**Results for crystals that contain tellurium: band gap, density and mean nearest-neighbour distance**

Using VASP with r2SCAN, we computed band gap, density and mean nearest-neighbour distance for 10 crystals that contain tellurium. The values follow.

| crystal | band gap (eV) | density (g/cm³) | mean nearest-neighbour distance (Å) |
|---|---|---|---|
| Ba2TeSe (P4/mmm) | 2.12 | 4.930 | 3.4344 |
| ZrSnTeS3 (P2_1) | 1.61 | 3.630 | 2.4711 |
| In4TeS3 (Pm) | 1.37 | 5.191 | 2.5766 |
| Zn2Cd4Te5Se (Pmm2) | 1.14 | 5.637 | 2.7099 |
| Sc4TeSeO4 (Cmmm) | 0.98 | 4.791 | 2.3138 |
| ScGeBiTe4 (I-4m2) | 0.00 | 6.247 | 2.9415 |
| SnPbTeS (Pmm2) | 0.00 | 6.428 | 2.9236 |
| ZnGeTe2 (P4/mmm) | 0.00 | 6.564 | 2.9127 |
| CuTe (P6_3/mmc) | 0.00 | 6.362 | 2.5330 |
| Pd4Sb4TeSe3 (R3) | 0.00 | 7.906 | 2.6629 |

- Values of density run from 3.630 g/cm³ (ZrSnTeS3) up to 7.906 g/cm³ (Pd4Sb4TeSe3).
- A larger band gap mostly goes with a lower density.
- This does not hold for In4TeS3 and Sc4TeSeO4. Although In4TeS3 has the larger band gap (1.37 eV against 0.98 eV), its density of 5.191 g/cm³ is higher than the 4.791 g/cm³ of Sc4TeSeO4.